# Films with (11-20) faces and their ionisation energy, minimum direct gap, electron affinity and surface energy

We tabulate the ionisation energy, minimum direct gap, electron affinity and surface energy for 9 films with (11-20) faces. Every entry was calculated. The method is PBEsol, and the program is Quantum ESPRESSO.

| crystal | crystal structure | film | ionisation energy (eV) | minimum direct gap (eV) | electron affinity (eV) | surface energy (J/m²) |
|---|---|---|---|---|---|---|
| BN(11-20) | wurtzite | 12.7 Å | 6.724 | 4.236 | 2.8 | 2.6 |
| Zn3Cd2Te2S3(11-20) | R3m | 4.1 Å | 5.801 | 2.495 | 3.3 | 0.2 |
| CaAlAs(11-20) | P3m1 | 9.9 Å | 3.722 | 0.588 | 3.4 | 0.8 |
| ZnHg4Te5(11-20) | R3m | 4.5 Å | 5.079 | 1.435 | 3.6 | 0.2 |
| GeSe(11-20) | R3m | 3.9 Å | 4.992 | 1.134 | 4.0 | 0.3 |
| GaIn2N3(11-20) | P3m1 | 6.8 Å | 5.370 | 0.861 | 4.6 | 1.4 |
| Al2In3As3P2(11-20) | R3m | 6.2 Å | 5.272 | 0.618 | 4.8 | 0.7 |
| Ga4InAs2P3(11-20) | R3m | 6.0 Å | 5.211 | 0.565 | 4.9 | 0.8 |
| HgSnN2(11-20) | P3m1 | 7.1 Å | 5.394 | 0.236 | 5.2 | 0.8 |

Of all crystals here, BN(11-20) has the largest minimum direct gap. Its value is 4.236 eV. The smallest minimum direct gap is that of HgSnN2(11-20), at 0.236 eV. Crystals with a larger electron affinity mostly have a smaller minimum direct gap. This is a tendency, not a strict rule. Compare GeSe(11-20) with CaAlAs(11-20). The electron affinity is larger for GeSe(11-20), at 4.0 eV against 3.4 eV. The minimum direct gap of GeSe(11-20), 1.134 eV, is nevertheless larger than that of CaAlAs(11-20), 0.588 eV. The 3 crystals that contain arsenic have a mean minimum direct gap of 0.590 eV. The remaining crystals average 1.733 eV.